# Crystals of space group P-6m2 that contain selenium: calculated mean nearest-neighbour distance and density of states near the Fermi level

For 18 crystals of space group P-6m2 that contain selenium, the mean nearest-neighbour distance and density of states near the Fermi level given below were obtained from PBE+D3(BJ) calculations performed with VASP 6.6.1.

```
crystal,mean nearest-neighbour distance (Å),DOS within 0.2 eV of the Fermi level (states/eV per atom)
TaWSe2S2,2.5008,0.437
TiTeSe,2.6682,0.637
ScSbTe2Se2,2.8643,0.639
NbVSe4,2.5410,0.591
TaSnSe4,2.6755,0.521
SnSeS,2.7251,0.417
PtMoSe4,2.5457,0.528
TaSnSe2S2,2.6050,0.414
VWSe4,2.5076,0.258
ZrReSe4,2.6037,0.612
BiSbSe4,2.8952,0.682
TaMoSe4,2.5622,0.426
VInTe2Se2,2.7354,0.650
VMoSe4,2.5033,0.258
TaMoSe2S2,2.4965,0.447
YAsTe2Se2,2.8700,0.616
TaSbSe2S2,2.6307,0.599
TiWSe4,2.5434,0.238
```

In general, a larger mean nearest-neighbour distance is accompanied by a higher density of states near the Fermi level. Not all crystals follow this pattern. The mean nearest-neighbour distance is larger for SnSeS (2.7251 Å) than for NbVSe4 (2.5410 Å), whereas the density of states near the Fermi level of SnSeS (0.417 states/eV per atom) is lower than that of NbVSe4 (0.591 states/eV per atom). Another departure concerns TiWSe4, whose mean nearest-neighbour distance of 2.5434 Å exceeds the 2.4965 Å of TaMoSe2S2, while its density of states near the Fermi level of 0.238 states/eV per atom is lower than the 0.447 states/eV per atom obtained for TaMoSe2S2. A similar mean nearest-neighbour distance does not imply a similar density of states near the Fermi level, as TaSnSe2S2 (2.6050 Å, 0.414 states/eV per atom) and ZrReSe4 (2.6037 Å, 0.612 states/eV per atom) show. The largest mean nearest-neighbour distance in the table is that of BiSbSe4, at 2.8952 Å, whereas TaMoSe2S2, at 2.4965 Å, has the smallest.